Table of electron affinity, ionisation energy and minimum direct gap for films that contain oxygen

This page collects the calculated electron affinity, ionisation energy and minimum direct gap of 7 films that contain oxygen, obtained with HSE06 in the unnamed plane-wave code. All crystal structures had been relaxed with another method, LDA, before these runs.

| crystal | crystal structure | film | electron affinity (eV) | ionisation energy (eV) | minimum direct gap (eV) |
|---|---|---|---|---|---|
| LuTaO4(010) | Pc | 15.1 Å | 3.02 | 8.431 | 5.45 |
| CaMoO4(001) | I4_1/a | 8.3 Å | 3.60 | 8.473 | 4.87 |
| LaYO3(001) | C2/m | 17.2 Å | 1.11 | 5.846 | 4.80 |
| ZrTi3O8(100) | Cmmm | 9.7 Å | 5.30 | 8.384 | 3.08 |
| Ga2O3(001) | C2/m | 22.3 Å | 4.85 | 7.869 | 3.04 |
| TiO2(110) | rutile | 9.6 Å | 5.52 | 8.495 | 2.98 |
| CdO(10-10) | wurtzite | 15.5 Å | 5.10 | 6.262 | 1.17 |

Crystals with a larger electron affinity mostly have a smaller minimum direct gap. Not all crystals follow this. LuTaO4(010) has a larger electron affinity than LaYO3(001) (3.02 eV against 1.11 eV) but a larger minimum direct gap (5.45 eV against 4.80 eV).